# Crystals of space group R3m that contain selenium and their minimum direct gaps

Listed below are 8 crystals of space group R3m that contain selenium together with their minimum direct gaps. These values were obtained from calculations with r2SCAN+rVV10 performed in VASP 6.6.1. These calculations were performed on structures relaxed in advance with PBEsol. The mean atomic mass given in the table was not a result of the calculations but followed directly from the chemical formula.

| crystal | mean atomic mass (u) | minimum direct gap (eV) |
|---|---|---|
| Cd5Te4Se | 115.14 | 0.84 |
| Cd4Te3Se | 113.93 | 0.78 |
| YInTeSe | 102.57 | 1.21 |
| Cd5Se2S3 | 81.62 | 1.07 |
| Zn4CdSe5 | 76.88 | 1.40 |
| ZnCdSeS | 72.21 | 1.09 |
| Zn2SeS | 60.45 | 2.06 |
| MgZnSeS | 50.18 | 2.26 |

On the whole, the mean atomic mass decreased as the minimum direct gap increased, so that crystals with a larger minimum direct gap mostly had a lower mean atomic mass. An exception to this tendency was Cd5Te4Se: its minimum direct gap was larger than that of Cd4Te3Se (0.84 eV against 0.78 eV), yet its mean atomic mass was higher (115.14 u against 113.93 u). For the rest of the table the mean minimum direct gap was 1.84 eV, whereas for the 5 crystals that contain cadmium it was 1.04 eV.